For 7 films with (010) faces that contain chlorine, the surface energy and minimum direct gap were calculated with r2SCAN using GPAW 26.7.0, and the values are given below.

| crystal | crystal structure | film | surface energy (J/m²) | minimum direct gap (eV) |
|---|---|---|---|---|
| PbCl2(010) | Pnma | 6.7 Å | 0.21 | 3.2 |
| CsGeBr2Cl(010) | Cm | 8.0 Å | 0.09 | 3.5 |
| BaCSNCl(010) | P2_1/m | 9.3 Å | 0.31 | 4.5 |
| RbK2Cl3(010) | Immm | 9.5 Å | 0.14 | 5.6 |
| KClO3(010) | P2_1/m | 11.2 Å | 0.23 | 5.7 |
| BaCl2(010) | Pnma | 9.4 Å | 0.31 | 5.8 |
| CaCl2(010) | Pnnm | 12.8 Å | 0.32 | 6.0 |

Crystals with a higher surface energy tend to have a larger minimum direct gap as well. This tendency is not followed by BaCSNCl(010) and KClO3(010). Although BaCSNCl(010) has the higher surface energy (0.31 J/m², compared with 0.23 J/m² for KClO3(010)), its minimum direct gap of 4.5 eV is smaller than the 5.7 eV of KClO3(010). The lowest surface energy was calculated for CsGeBr2Cl(010) and the highest for CaCl2(010), with values of 0.09 J/m² and 0.32 J/m² respectively.